**Net spin moment per atom and density of states near the Fermi level of crystals that contain chromium: calculated values**

For 14 crystals that contain chromium, the net spin moment per atom and density of states near the Fermi level were calculated with VASP at the rSCAN level. The results are given in the table. Prior to these calculations, the structures were relaxed with PBEsol.

| crystal | net moment per atom (μB) | DOS within 0.2 eV of the Fermi level (states/eV per atom) |
|---|---|---|
| Cr2AlAs (P2_1) | 0.83 | 0.80 |
| HfCrNO (R3m) | 0.25 | 0.37 |
| CrAuTe2 (P-3m1) | 0.81 | 0.34 |
| CrAs (NiAs type) | 1.36 | 0.49 |
| Hf2Cr3N5 (I4/mmm) | 0.85 | 0.23 |
| CrCuTe2 (P-3m1) | 0.77 | 0.28 |
| TiNbCrN3 (P3m1) | 0.40 | 0.34 |
| Nb4CrN5 (P-6m2) | 0.10 | 0.24 |
| HfTi2CrN4 (Pmmm) | 0.25 | 0.39 |
| CrMoN2 (P-6m2) | 0.38 | 0.62 |
| CrAs2O6 (P-31m) | 0.37 | 0.33 |
| HfTiCrN3 (Imm2) | 0.37 | 0.30 |
| CrCdO2 (P2_1/m) | 0.92 | 0.24 |
| TaCr2AlSe6 (R3) | 0.41 | 0.29 |

No systematic dependence of the density of states near the Fermi level on the net spin moment per atom can be discerned from these data. Of all entries, Cr2AlAs has the highest density of states near the Fermi level and Hf2Cr3N5 the lowest, with 0.80 states/eV per atom and 0.23 states/eV per atom respectively.